### Computed band gap, density and effective hole mass for a set of crystals that contain lithium

For 11 crystals that contain lithium, the band gap, density and effective hole mass listed here were calculated with PBEsol, using VASP 6.6.1.

```
crystal             band gap (eV)  density (g/cm³)  hole mass (mₑ)
NaLiTa2Ge2O10 (C2)          3.377              5.8             4.4
Li2Sn2O5 (Ccc2)             1.885              4.0             3.4
Li2NbSbO6 (Amm2)            1.468              3.8             2.5
LiVO3 (R-3)                 2.578              3.7             1.8
Li3AgCl4 (R-3m)             3.159              3.2             1.8
NaLi2AgH8N4 (C2)            2.183              2.3             1.8
Li4YVO6 (C2)                1.879              3.9             1.7
KLiTaNbS6 (R3)              0.549              4.1             1.0
Li2Nb2S3O3 (R3)             0.653              3.9             0.5
Li2HfPbSe4 (Pmm2)           0.379              6.5             0.5
NaLi2As (Heusler)           1.051              2.9             0.3
```

At the top of the range in effective hole mass stands NaLiTa2Ge2O10 with 4.4 mₑ, while NaLi2As, with 0.3 mₑ, sits at the bottom. Crystals with a larger band gap mostly have a larger effective hole mass as well. An exception appears with Li3AgCl4 and Li2Sn2O5. Although Li3AgCl4 has the larger band gap (3.159 eV against 1.885 eV), its effective hole mass of 1.8 mₑ is smaller than the 3.4 mₑ of Li2Sn2O5. Despite almost equal band gaps, 1.885 eV for Li2Sn2O5 and 1.879 eV for Li4YVO6, the two differ clearly in effective hole mass: 3.4 mₑ against 1.7 mₑ. Whether every one of these crystals can be made is not something these calculations reveal, and some exist only on paper.